Calculated maximum atomic spin moment and density of states near the Fermi level for films with (111) faces

For this part of the report we calculated the maximum atomic spin moment and density of states near the Fermi level of 8 films with (111) faces using PBE in SIESTA, and the results are collected in the table. All crystal structures come from an earlier relaxation with PBEsol.

| crystal | crystal structure | film | max. spin moment of an atom (μB) | DOS within 0.2 eV of the Fermi level (states/eV per atom) |
|---|---|---|---|---|
| VPt3(111) | Cu3Au type | 4.5 Å | 0.5 | 1.0 |
| Fe3Ge(111) | Cu3Au type | 4.1 Å | 2.4 | 1.0 |
| Fe3Ni(111) | Cu3Au type | 6.0 Å | 2.7 | 1.1 |
| MnNi3(111) | Cu3Au type | 8.1 Å | 3.6 | 1.1 |
| Fe(111) | bcc | 8.9 Å | 3.0 | 1.1 |
| Fe3Pt(111) | Cu3Au type | 8.5 Å | 2.9 | 1.1 |
| Mn3Ge(111) | Cu3Au type | 6.2 Å | 2.3 | 1.3 |
| Ni3Cu(111) | Cu3Au type | 4.0 Å | 0.6 | 1.4 |

Knowing the density of states near the Fermi level of a crystal in this table does not tell us much about its maximum atomic spin moment. The 4 crystals that contain iron have a mean maximum atomic spin moment of 2.8 μB, compared with 1.8 μB for the others. The largest maximum atomic spin moment we found belongs to MnNi3(111), at 3.6 μB. The smallest belongs to VPt3(111), at 0.5 μB.